For 15 crystals of space group P3m1, the table gives the elastic constant C12 and maximum zone-centre phonon frequency without LO shift. These are calculated values, obtained with PET-OMat-S in UPET.

```
crystal       C12 (GPa)  max. phonon at Γ, no LO shift (cm⁻¹)
ZrCrMo4N6           157                                579.83
MnFeNi9Pt           129                                279.80
CoPdRuSi6           121                                361.00
MgCu3O4             116                                564.29
HfNb3Mo2C3          113                                629.18
Al6CoIr3            112                                398.72
ZnSnN2               93                                594.27
La2MgAu2Sn           71                                236.01
VGeSnC               47                                588.44
MgCdS2               45                                316.13
Mg4Hg2SeS5           43                                368.33
Zn2Be2Te2SeS         40                                489.20
Zn2CdTeS2            35                                313.98
AlGa3SbAs3           34                                345.62
GaB2Sb2As            33                                607.70
```

There is no clear trend linking the elastic constant C12 to the maximum zone-centre phonon frequency without LO shift in this set. With an elastic constant C12 of 113 GPa, HfNb3Mo2C3 is close to Al6CoIr3 at 112 GPa. Their maximum zone-centre phonon frequencies without LO shift are not close, though, at 629.18 cm⁻¹ and 398.72 cm⁻¹.